**Computed band gap, formation energy, lattice parameter b and volume per atom for a set of crystals of space group C2/c that contain germanium**

The band gap, formation energy, lattice parameter b and volume per atom given below for 7 crystals of space group C2/c that contain germanium were obtained from PBEsol calculations performed with the unnamed code.

\begin{tabular}{lrrrr}
\hline
crystal & band gap (eV) & formation energy (eV/atom) & b (Å) & volume per atom (Å³) \\
\hline
SrCoGe2O6 & 0.2 & -1.813 & 9.147 & 12.4 \\
CoNiRuGe6 & 0.0 & -0.185 & 12.131 & 15.4 \\
Ga2GeO5 & 2.6 & -1.819 & 9.914 & 11.1 \\
KAgGeO3 & 0.9 & -1.307 & 11.248 & 15.2 \\
TiSiGe & 0.0 & -0.577 & 8.362 & 14.6 \\
Ge3TeSe2 & 0.0 & -0.172 & 12.081 & 22.9 \\
Sc2GeO5 & 4.2 & -2.945 & 10.451 & 12.6 \\
\hline
\end{tabular}

Taking the 4 entries that contain oxygen separately, we obtain a mean band gap of 2.0 eV, against 0.0 eV for the rest of the table. As a rule, though not in every case, the formation energy is lower for crystals whose band gap is larger. A comparison of KAgGeO3 and SrCoGe2O6 runs against this tendency. KAgGeO3 has the larger band gap of the two (0.9 eV against 0.2 eV), while its formation energy (−1.307 eV/atom) is higher than that of SrCoGe2O6 (−1.813 eV/atom).